Below are net spin moment per atom and mean nearest-neighbour distance of 11 films that contain iron, calculated with PBE using Quantum ESPRESSO.

| crystal | crystal structure | film | net moment per atom (μB) | mean nearest-neighbour distance (Å) |
|---|---|---|---|---|
| FeNi(11-20) | R-3m | 8.8 Å | 1.748 | 2.448 |
| Fe3Si(110) | Fm-3m | 7.9 Å | 1.517 | 2.413 |
| MnFeTe2(11-20) | P-3m1 | 6.2 Å | 1.630 | 2.607 |
| Fe3Co2(0001) | – | 8 Å, Co at the surface | 2.316 | 2.365 |
| FeNi3(111) | Cu3Au type | 4.1 Å | 1.209 | 2.420 |
| Fe2Ni3(001) | Immm | 19.0 Å | 1.494 | 2.478 |
| Fe4Ni(010) | Fmmm | 6.0 Å | 2.328 | 2.450 |
| FeCo(001) | Imma | 16.1 Å | 2.252 | 2.435 |
| FeB(001) | Pnma | 8.0 Å | 0.921 | 1.911 |
| Rb2LiFeF6(11-20) | P-3m1 | 12.1 Å | 0.500 | 2.114 |
| KFe2As2(101) | I4/mmm | 7.2 Å | 0.672 | 2.525 |

I see no consistent link between the mean nearest-neighbour distance and the net spin moment per atom in these data.